## Crystals of space group C2/m and their formation energy, minimum direct gap, effective hole mass and mean nearest-neighbour distance

Listed here are 8 crystals of space group C2/m with their formation energy, minimum direct gap, effective hole mass and mean nearest-neighbour distance. The values come from calculations with PBE+D3(BJ), run in Quantum ESPRESSO.

```json
[
  {"crystal": "Li2P3", "formation energy (eV/atom)": -0.3537, "minimum direct gap (eV)": 0.833, "hole mass (mₑ)": 0.75, "mean nearest-neighbour distance (Å)": 2.2631},
  {"crystal": "InSbS3", "formation energy (eV/atom)": -0.4371, "minimum direct gap (eV)": 1.223, "hole mass (mₑ)": 0.70, "mean nearest-neighbour distance (Å)": 2.5379},
  {"crystal": "LiPH2O2", "formation energy (eV/atom)": -1.3861, "minimum direct gap (eV)": 5.260, "hole mass (mₑ)": 3.45, "mean nearest-neighbour distance (Å)": 1.5366},
  {"crystal": "In2SeS", "formation energy (eV/atom)": -0.5362, "minimum direct gap (eV)": 0.770, "hole mass (mₑ)": 0.28, "mean nearest-neighbour distance (Å)": 2.6123},
  {"crystal": "CaMgH4O4", "formation energy (eV/atom)": -1.8458, "minimum direct gap (eV)": 4.138, "hole mass (mₑ)": 1.36, "mean nearest-neighbour distance (Å)": 1.2281},
  {"crystal": "AlCl3", "formation energy (eV/atom)": -1.6752, "minimum direct gap (eV)": 5.198, "hole mass (mₑ)": 1.58, "mean nearest-neighbour distance (Å)": 2.3300},
  {"crystal": "Li2As3", "formation energy (eV/atom)": -0.2428, "minimum direct gap (eV)": 0.538, "hole mass (mₑ)": 0.54, "mean nearest-neighbour distance (Å)": 2.4422},
  {"crystal": "MgZnCl4", "formation energy (eV/atom)": -1.6191, "minimum direct gap (eV)": 4.533, "hole mass (mₑ)": 1.14, "mean nearest-neighbour distance (Å)": 2.4798}
]
```

Of the crystals listed, In2SeS has the largest mean nearest-neighbour distance, 2.6123 Å, and CaMgH4O4 the smallest, 1.2281 Å. A larger mean nearest-neighbour distance goes, on the whole, with a smaller effective hole mass. Compared with Li2As3, InSbS3 has a larger mean nearest-neighbour distance, 2.5379 Å against 2.4422 Å. Even so, its effective hole mass of 0.70 mₑ is larger than that of Li2As3, 0.54 mₑ.